We calculated the lattice parameter a and density of states near the Fermi level of 10 crystals of space group F-43m with PBE, running the calculations in SIESTA. The table gathers the results.

| crystal | a (Å) | DOS within 0.2 eV of the Fermi level (states/eV per atom) |
|---|---|---|
| K2InTl | 8.2009 | 0.256 |
| LiMgPtSn | 6.5194 | 0.278 |
| MgAu4Sn | 7.9140 | 0.340 |
| NiCu2Sn | 6.0854 | 0.396 |
| NiCuPdSn | 6.1948 | 0.541 |
| CaYMg4 | 8.6305 | 0.696 |
| MnCoNiPb | 6.1979 | 0.761 |
| MnCoNiSn | 6.0665 | 0.809 |
| MnCoNiSi | 5.6847 | 0.895 |
| MnCoNiGe | 5.8004 | 0.899 |

A crystal with a larger lattice parameter a will, more often than not, have a lower density of states near the Fermi level. The trend breaks for CaYMg4 and LiMgPtSn: CaYMg4 has a larger lattice parameter a (8.6305 Å, against 6.5194 Å for LiMgPtSn), but the density of states near the Fermi level of CaYMg4 is higher, at 0.696 states/eV per atom against 0.278 states/eV per atom.

The same kind of deviation appears for MnCoNiPb and NiCu2Sn. Although MnCoNiPb has the larger lattice parameter a of the two (6.1979 Å versus 6.0854 Å), its density of states near the Fermi level is higher: 0.761 states/eV per atom for MnCoNiPb and 0.396 states/eV per atom for NiCu2Sn. For density of states near the Fermi level, the table runs from 0.256 states/eV per atom for K2InTl up to 0.899 states/eV per atom for MnCoNiGe. Compare NiCu2Sn and MnCoNiPb. Their lattice parameter a is almost identical (6.0854 Å and 6.1979 Å), while their density of states near the Fermi level differs clearly (0.396 states/eV per atom and 0.761 states/eV per atom). Averaged over the 4 crystals that contain manganese, the density of states near the Fermi level is 0.841 states/eV per atom, compared with 0.418 states/eV per atom for the remaining crystals.